## Band gap, lattice parameter a and density of crystals of space group I4/mcm that contain iodine

The table collects r2SCAN results from VASP for the band gap, lattice parameter a and density of 6 crystals of space group I4/mcm that contain iodine. The calculations do not produce the mean atomic mass, which follows from the chemical formula.

```
crystal  band gap (eV)   a (Å)  density (g/cm³)  mean atomic mass (u)
CuAgI2           0.491  7.6971            6.509                 106.3
AgAuI2           0.000  7.8681            8.235                 139.7
KIF4             3.446  6.3082            3.560                  40.3
KSn2I5           1.687  8.9997            4.712                 113.9
TlAgI2           1.912  8.4135            6.839                 141.5
InAgI2           1.054  8.4107            5.833                 119.1
```

The density mostly decreases as the band gap increases: a larger band gap usually comes with a lower density. The tendency does not hold for TlAgI2 and InAgI2. With a band gap of 1.912 eV, TlAgI2 exceeds InAgI2 (1.054 eV) in this respect, but its density of 6.839 g/cm³ is higher than that of InAgI2, which is 5.833 g/cm³. KIF4 has the largest band gap in the table (3.446 eV), and AgAuI2 has the smallest band gap (0.000 eV).